Distance to the site's neighbours and change in volume per atom of point defects in crystals that contain nickel

This table holds calculated distance to the site's neighbours and change in volume per atom for 18 point defects in crystals that contain nickel. The method was PET-OMat-S, and the program UPET.

| crystal | crystal structure | defect | mean distance to neighbours (Å) | change in volume (%) |
|---|---|---|---|---|
| FeNi5O6 | C2/m | Li-doped, cell of 24 atoms | 2.18 | -0.969 |
| Al2NiCu | Cm | 25% Fe | 2.67 | -0.747 |
| NiGe | Pnma | 6.25% Fe | 2.57 | -0.215 |
| TaFeNiPt | P4mm | 12.5% Pd | 2.78 | -0.041 |
| FeNi | P4/mmm | 6.25% Cr | 2.51 | -0.022 |
| TiNiSi | half-Heusler | Co-doped, cell of 24 atoms | 2.39 | -0.019 |
| Al4NiIr2Ru | R-3m | 3.57% Fe | 2.60 | 0.015 |
| Co2NiCu2 | P3m1 | 25% Li | 2.56 | 0.617 |
| LaNi5 | P6/mmm | 3.33% Zn | 2.48 | 0.676 |
| In2Ni | I4/mcm | Co-doped, cell of 24 atoms | 2.73 | 0.679 |
| Fe2Co2Ni3Pt | P4mm | Zn-doped, cell of 32 atoms | 2.58 | 0.788 |
| K2NiF4 | I4/mmm | Cu-doped, cell of 28 atoms | 2.05 | 1.024 |
| Co3NiSi8 | Pm-3m | Cu-doped, cell of 24 atoms | 2.40 | 1.447 |
| Ni2SiO4 | spinel | 25% Ga | 1.88 | 2.140 |
| Fe7Ni | Im-3m | Au-doped, cell of 32 atoms | 2.57 | 2.402 |
| TiNiSi2 | P4/mmm | 25% Pd | 2.72 | 3.061 |
| Ni3Pt4 | Cm | 16.7% Ag | 2.74 | 3.275 |
| Ni | fcc | 12.5% W | 2.52 | 5.636 |

Of all entries, TaFeNiPt with 12.5% Pd has the largest distance to the site's neighbours (2.78 Å) and Ni2SiO4 with 25% Ga the smallest (1.88 Å). No clear connection between the change in volume per atom and the distance to the site's neighbours is apparent in these data. The 3 crystals that contain platinum have a mean distance to the site's neighbours of 2.70 Å. The others have a mean of 2.46 Å.